### Computed Debye temperature, shear modulus and bulk modulus, crystals of three elements

This table collects Debye temperature, shear modulus and bulk modulus for 18 crystals of three elements, all obtained from PET-OMat-S calculations in UPET.

| crystal | elastic Debye temperature (K) | shear modulus (GPa) | bulk modulus (GPa) |
|---|---|---|---|
| Fe3CoB2 (Fmm2) | 641.50 | 124 | 237 |
| TiNiSi (half-Heusler) | 566.84 | 90 | 139 |
| Al3PN2 (Imm2) | 743.48 | 83 | 137 |
| BiVO4 (P-4m2) | 476.12 | 81 | 198 |
| CoWSi2 (P4/mmm) | 396.88 | 75 | 205 |
| TaCo2Mo (Cmmm) | 348.59 | 75 | 227 |
| VIrSi (half-Heusler) | 368.27 | 73 | 176 |
| AlCoNi (P3m1) | 472.80 | 71 | 150 |
| MnPd2Ru (Pmmm) | 342.80 | 66 | 170 |
| Fe2Co4Ni (C2/m) | 394.56 | 60 | 169 |
| Fe3PdPt3 (R3) | 281.46 | 59 | 179 |
| Ti3Co4Ag (R-3m) | 362.72 | 50 | 161 |
| WSeO6 (P2_1) | 385.34 | 42 | 69 |
| Al4SbAs3 (P-43m) | 348.46 | 36 | 62 |
| MgAs2O6 (C2/m) | 414.90 | 33 | 55 |
| NbV2In (Ama2) | 261.07 | 30 | 139 |
| CuPd3Sn4 (P-3m1) | 185.63 | 20 | 89 |
| InAgSe2 (Amm2) | 157.73 | 11 | 41 |

As a rule, the shear modulus is higher for the crystals whose bulk modulus is higher. One exception is Fe3PdPt3 against Al3PN2: Fe3PdPt3 has the higher bulk modulus (179 GPa against 137 GPa), yet its shear modulus is lower (59 GPa against 83 GPa).